The following table holds the density, band gap and mean nearest-neighbour distance of 16 crystals that contain sulfur. All values come from calculations with r2SCAN+D4 in the unnamed code.

```
crystal             density (g/cm³)  band gap (eV)  mean nearest-neighbour distance (Å)
Be2InCuS4 (I-42m)              3.87          2.107                               2.1974
Ag2S3 (Fdd2)                   4.58          1.060                               2.2365
ZnCd2S3 (Imm2)                 4.65          1.800                               2.3972
InAg2BS4 (I-4)                 4.88          1.504                               2.1578
Ga4TeSe2S (P3m1)               4.89          1.104                               2.4523
CsS2O6 (R-3m)                  4.91          1.245                               1.8196
In2SeS (P-6m2)                 5.00          0.994                               2.5845
Cd4SeS3 (P-43m)                5.00          1.406                               2.5532
In4Se3S (P3m1)                 5.21          0.922                               2.6155
Cd8TeSe3S4 (Pm)                5.26          0.659                               2.5782
Cu3AsSe3S (R3m)                5.46          0.000                               2.3060
Cu8SeSO2 (F-43m)               5.51          1.475                               1.8889
GaAuS2 (I-42d)                 6.57          0.408                               2.3391
Cd3Hg3Te3Se2S (Cm)             6.69          0.000                               2.6494
Ga2Au2Se3S (P3m1)              6.88          0.000                               2.4786
Hg2SeS (I-42d)                 7.76          0.000                               2.5866
```

The density is highest for Hg2SeS, at 7.76 g/cm³, and lowest for Be2InCuS4, at 3.87 g/cm³. Sorting by band gap, we find that the density mostly falls as the band gap rises. A case that does not fit is the comparison of Cu8SeSO2 (band gap 1.475 eV, density 5.51 g/cm³) with In2SeS (band gap 0.994 eV, density 5.00 g/cm³), where the larger band gap is accompanied by a higher density. For the 4 crystals that contain indium, the mean density is 4.74 g/cm³, compared with 5.68 g/cm³ for the rest.